Table 1 lists the formation energy and volume per atom of 11 crystals of space group P3m1. I calculated all values with PBEsol in VASP.

```
crystal       formation energy (eV/atom)  volume per atom (Å³)
La3YO6                           −3.5328                 15.28
Sr3GeTe                          −0.8204                 35.25
Zn3Te2S                          −0.4726                 24.96
Ni5Pd3Si2Ge2                     −0.4410                 12.44
Al4GaInAs6                       −0.3543                 23.71
MgCu5Se3S3                       −0.3258                 19.16
Cd4HgTe5                         −0.3219                 34.35
AlGa2InSb4                       −0.0759                 30.27
In3Bi2Sb                          0.0151                 36.82
WSi3C4                            0.0248                 10.95
GaSb3N4                           0.3593                 18.01
```

I see no systematic connection between the volume per atom and the formation energy in these data. A similar formation energy does not imply a similar volume per atom here. The formation energy of MgCu5Se3S3 is −0.3258 eV/atom and that of Cd4HgTe5 is −0.3219 eV/atom, but their volumes per atom are 19.16 Å³ and 34.35 Å³. At 0.3593 eV/atom, the formation energy of GaSb3N4 is the highest in the table. The lowest formation energy, −3.5328 eV/atom, belongs to La3YO6.